Computed band gap and mean nearest-neighbour distance of films with (11-20) faces

The following table reports calculated values of the band gap and mean nearest-neighbour distance for 9 films with (11-20) faces, obtained at the PBE level in Quantum ESPRESSO.

```
crystal,crystal structure,film,band gap (eV),mean nearest-neighbour distance (Å)
VTlC2(11-20),R3m,7.0 Å,0.2,1.876
SrZn2N2(11-20),P-3m1,3.6 Å,0.5,2.056
Sc2SeC(11-20),P3m1,5.7 Å,0.9,2.193
Al4AsP3(11-20),R3m,5.9 Å,0.4,2.368
Zn2CdHgS4(11-20),P3m1,8.0 Å,1.6,2.378
Al3CuIr(11-20),P3m1,6.3 Å,0.0,2.489
CoPd(11-20),R-3m,9.4 Å,0.0,2.519
PdPtBiSb(11-20),P3m1,6.4 Å,0.0,2.710
Sc2Al(11-20),P6_3/mmc,4.9 Å,0.0,2.917
```

The data suggest that the mean nearest-neighbour distance is generally smaller in crystals whose band gap is larger. A counterexample is provided by Zn2CdHgS4(11-20), whose band gap is larger than that of VTlC2(11-20) (1.6 eV against 0.2 eV) while its mean nearest-neighbour distance is larger (2.378 Å against 1.876 Å).